## Crystals that contain yttrium: calculated band gap and effective electron mass

For this exercise we took 6 crystals that contain yttrium and calculated their band gap and effective electron mass with PBEsol, using Quantum ESPRESSO. The results are in the table. We did not relax the structures in this step. They had already been relaxed with LDA. The mean atomic mass in the table was not a result of the calculations. It followed directly from the chemical formula.

| crystal | structure | mean atomic mass (u) | band gap (eV) | electron mass (mₑ) |
|---|---|---|---|---|
| Cs2NaYF6 | Fm-3m | 49.2 | 7.5 | 0.438 |
| Cs2RbYF6 | Fm-3m | 55.4 | 6.5 | 0.457 |
| Cs2KYF6 | Fm-3m | 50.8 | 7.0 | 0.457 |
| Cs2LiYF6 | Fm-3m | 47.6 | 7.9 | 0.445 |
| YScGaInN4 | P2/m | 46.8 | 1.5 | 0.451 |
| Cs2YAgF6 | Fm-3m | 57.7 | 3.1 | 0.479 |

The mean atomic mass and the effective electron mass tended to move together. Crystals whose mean atomic mass was higher mostly had an effective electron mass that was larger. The trend breaks for Cs2NaYF6 and YScGaInN4. Although the mean atomic mass of Cs2NaYF6 is higher (49.2 u, compared with 46.8 u for YScGaInN4), the effective electron mass of Cs2NaYF6 is smaller (0.438 mₑ, compared with 0.451 mₑ).